Work function and density of states near the Fermi level of films that contain tantalum

The table lists the work function and density of states near the Fermi level of 16 films that contain tantalum, calculated with r2SCAN+SOC in the unnamed plane-wave code. All crystal structures were relaxed beforehand with r2SCAN.

| crystal | crystal structure | film | work function (eV) | DOS within 0.2 eV of the Fermi level (states/eV per atom) |
|---|---|---|---|---|
| TaNbC2(11-20) | R-3m | 7.9 Å | 3.8 | 0.41 |
| Ta2AlC(10-10) | P6_3/mmc | 13.3 Å | 4.2 | 0.42 |
| TiTaSi4(100) | Amm2 | 8.8 Å | 4.6 | 0.45 |
| Ta2N(10-11) | P-31m | 13.4 Å | 3.7 | 0.47 |
| TiTa2Si2(100) | P4/mbm | 13.2 Å | 4.3 | 0.55 |
| TaAl5Rh4(110) | P4/mmm | 6.2 Å | 4.7 | 0.61 |
| Ta5W4Mo(101) | P4/mmm | 12.6 Å | 4.0 | 0.68 |
| Zr2TaGe2(100) | P4/mbm | 10.4 Å | 3.8 | 0.74 |
| TaPd8(100) | I4/mmm | 16.5 Å | 4.7 | 0.79 |
| Ta3WMo2(101) | P4/mmm | 6.1 Å | 3.9 | 0.80 |
| Ta8Au(110) | I4/mmm | 20.4 Å | 4.8 | 0.90 |
| TaC(110) | zinc blende | 3.4 Å | 4.4 | 1.02 |
| Ta8Pt(100) | I4/mmm | 4.8 Å | 3.7 | 1.05 |
| Ta6V7(10-11) | R-3m | 12.8 Å | 4.1 | 1.05 |
| TaNb4Mo5(110) | P4/mmm | 6.8 Å | 4.6 | 1.10 |
| Ta4WMo5(110) | P4/mmm | 4.5 Å | 4.6 | 1.20 |

Within this table, the density of states near the Fermi level cannot be inferred from the work function. The two show no clear trend. The 4 crystals that contain molybdenum have a mean density of states near the Fermi level of 0.95 states/eV per atom, compared with 0.70 states/eV per atom for the others.